**Maximum atomic spin moments of crystals that contain manganese, calculated values**

Using FLEUR MaX-R8.1 at the PBEsol level, I obtained the maximum atomic spin moments of 14 crystals that contain manganese, as listed below. The structures used here had already been relaxed with LDA. The column of mean atomic mass needs no calculation, since the formula determines it.

| crystal | structure | max. spin moment of an atom (μB) | mean atomic mass (u) |
|---|---|---|---|
| VMnS4 | Cmmm | 1.6 | 39.02 |
| RbMnF3 | cubic perovskite | 4.3 | 39.48 |
| MnMoN2 | P6_3/mmc | 2.0 | 44.73 |
| MnCoSi | Pnma | 2.4 | 47.32 |
| MnAlFe2 | Heusler | 2.0 | 48.40 |
| MnCuP | Pnma | 1.2 | 49.82 |
| Mn6ZnInN2 | P4/mmm | 1.2 | 53.78 |
| MnFe2Ni | P4/mmm | 0.0 | 56.33 |
| MnFe2Ni3 | P4/mmm | 2.3 | 57.12 |
| MnCrGa2 | Heusler | 2.1 | 61.59 |
| MnSe | I-4m2 | 3.8 | 66.95 |
| Mn2CoIrSi2 | Pmc2_1 | 2.9 | 69.53 |
| Zr6MnTe2 | P-62m | 0.8 | 95.28 |
| Mn3FePt12 | P4/mmm | 3.6 | 160.10 |

In this table RbMnF3 has the largest maximum atomic spin moment, 4.3 μB, and MnFe2Ni the smallest, 0.0 μB. The maximum atomic spin moment and the mean atomic mass do not appear to be related in any clear way here.